# Calculated band gaps for crystals that contain oxygen

The table below lists the band gaps of 8 crystals that contain oxygen, calculated with HSE06@PBE in GPAW 26.7.0. The structures used here come from an earlier relaxation with PBEsol, not with the method used for these values. I added the mean atomic mass for comparison. It comes from the formula, not from the calculations.

| crystal | structure | mean atomic mass (u) | band gap (eV) |
|---|---|---|---|
| MoBi2O6 | Cmce | 68 | 1.0 |
| MgCd4O5 | I-4 | 55 | 1.6 |
| Ba3Sn4PbO12 | Pmm2 | 64 | 2.6 |
| RbAuO | I4/mmm | 99 | 2.9 |
| Y2O3 | P6/mmm | 45 | 3.6 |
| MgAlInO4 | Imma | 33 | 4.3 |
| KNaH2O2 | Pm | 16 | 4.7 |
| ZrO2 | P4_2/nmc | 41 | 6.1 |

The mean atomic mass and the band gap mostly move in opposite directions here: when the mean atomic mass is higher, the band gap tends to be smaller. RbAuO and MgCd4O5 go against this. The mean atomic mass of RbAuO is higher (99 u against 55 u), but its band gap is larger than that of MgCd4O5 (2.9 eV against 1.6 eV). Of all the crystals here, ZrO2 has the largest band gap (6.1 eV), while MoBi2O6 has the smallest (1.0 eV).

Calculations of this kind don't show whether all of these crystals can be made, and some of them exist only on paper.